Table of mean nearest-neighbour distance, maximum atomic spin moment and degree of spin polarisation near the Fermi level for crystals that contain copper

For 10 crystals that contain copper, the mean nearest-neighbour distance, maximum atomic spin moment and degree of spin polarisation near the Fermi level were calculated at the PBE level using VASP 6.6.1. The results are collected in the following table.

| crystal | mean nearest-neighbour distance (Å) | max. spin moment of an atom (μB) | degree of spin polarisation (%) |
|---|---|---|---|
| MnCuPd2 (Pmmm) | 2.660 | 3.9 | 15 |
| MnCuSb (half-Heusler) | 2.636 | 4.0 | 28 |
| ZnCuO2 (P3m1) | 1.970 | 0.4 | 35 |
| FeCu3Sb2 (P4mm) | 2.621 | 2.6 | 40 |
| Sc2CuPbO6 (P-6m2) | 2.051 | 0.2 | 41 |
| Fe2CuAuSb2 (P-4m2) | 2.681 | 2.2 | 49 |
| Co3Ni4Cu3 (P4mm) | 2.479 | 1.7 | 56 |
| Co5Cu3 (Pmm2) | 2.465 | 1.7 | 63 |
| CoCu2Ag (P4/mmm) | 2.562 | 1.6 | 67 |
| Ni2Cu (CdI2 type) | 2.486 | 0.5 | 70 |

The maximum atomic spin moment ranges from 0.2 μB for Sc2CuPbO6 to 4.0 μB for MnCuSb. The mean nearest-neighbour distance and the maximum atomic spin moment tend to rise together: where the mean nearest-neighbour distance is larger, the maximum atomic spin moment is usually larger too. An exception: Fe2CuAuSb2 has a larger mean nearest-neighbour distance than MnCuSb (2.681 Å and 2.636 Å), but the maximum atomic spin moment of Fe2CuAuSb2, 2.2 μB, is smaller than that of MnCuSb, 4.0 μB. Although the mean nearest-neighbour distance of MnCuPd2 (2.660 Å) nearly equals that of Fe2CuAuSb2 (2.681 Å), the maximum atomic spin moment differs clearly, 3.9 μB for MnCuPd2 and 2.2 μB for Fe2CuAuSb2.